Here we compare work function, density of states near the Fermi level and surface energy for 17 films that contain niobium. The values come from calculations with PBEsol, run in GPAW.

| crystal | crystal structure | film | work function (eV) | DOS within 0.2 eV of the Fermi level (states/eV per atom) | surface energy (J/m²) |
|---|---|---|---|---|---|
| Ti2NbN3(110) | I4/mmm | 8.6 Å | 2.99 | 0.5 | 1.4 |
| TiNbCN(110) | P4/mmm | 6.5 Å | 3.40 | 0.4 | 1.6 |
| NbC(001) | rock salt | 17.8 Å | 3.75 | 0.4 | 1.7 |
| Nb2WMo2(100) | C2/m | 19.5 Å | 3.77 | 0.6 | 3.0 |
| TaNbVC3(010) | Imm2 | 8.7 Å | 3.86 | 0.5 | 1.6 |
| TaNb3N4(11-20) | P-6m2 | 7.4 Å | 4.06 | 0.5 | 2.9 |
| TaNbN2(11-20) | P-6m2 | 7.4 Å | 4.10 | 0.5 | 2.9 |
| Ti2NbAl3(10-10) | P-3m1 | 3.9 Å | 4.12 | 1.1 | 2.1 |
| NbWGe4(100) | C2/m | 12.5 Å | 4.26 | 0.6 | 1.7 |
| NbAl6W(010) | C2/m | 5.8 Å | 4.43 | 0.4 | 2.0 |
| Ta2NbP3(10-10) | P-62m | 4.9 Å | 4.44 | 0.9 | 2.7 |
| NbW(010) | Cmmm | 11.3 Å | 4.70 | 0.8 | 2.9 |
| Nb2GaRh(110) | Pmmm | 6.9 Å | 4.76 | 0.8 | 2.0 |
| NbPt2(010) | Immm | 9.9 Å | 4.76 | 0.8 | 3.1 |
| NbCo6Ge6(10-11) | P6/mmm | 11.2 Å | 4.90 | 0.7 | 1.8 |
| NbMoB4(11-20) | P6/mmm | 7.7 Å | 4.99 | 0.4 | 2.7 |
| NbS2(100) | rutile | 9.0 Å | 5.49 | 0.9 | 0.6 |

The highest surface energy belongs to NbPt2(010) (3.1 J/m²). The lowest surface energy belongs to NbS2(100) (0.6 J/m²). Knowing the density of states near the Fermi level of a crystal here does not help predict its surface energy.